Single layers: band gap and net spin moment per atom

This section treats 10 single layers. The table gives their band gap and net spin moment per atom, each computed with HSE06 in VASP. All structures enter these calculations after a prior relaxation with PBE.

| crystal | band gap (eV) | net moment per atom (μB) |
|---|---|---|
| Mn2CrO6 | 2.0 | 0.889 |
| GdYBr6 | 5.4 | 0.875 |
| Mn2SbPSe6 | 0.0 | 0.800 |
| Mn2BiPS6 | 0.0 | 0.800 |
| CrI3 | 2.0 | 0.750 |
| NiO | 0.0 | 0.719 |
| CrS2 | 0.0 | 0.716 |
| MnSb2Te2Se2 | 1.0 | 0.714 |
| La2MnTe2Se2 | 2.2 | 0.714 |
| Cr2Si2TeS5 | 1.8 | 0.600 |

Consider NiO and La2MnTe2Se2. Their net spin moment per atom nearly coincides at 0.719 μB and 0.714 μB, while the band gap takes the distinct values 0.0 eV and 2.2 eV. We find no clear connection between the net spin moment per atom and the band gap of these crystals.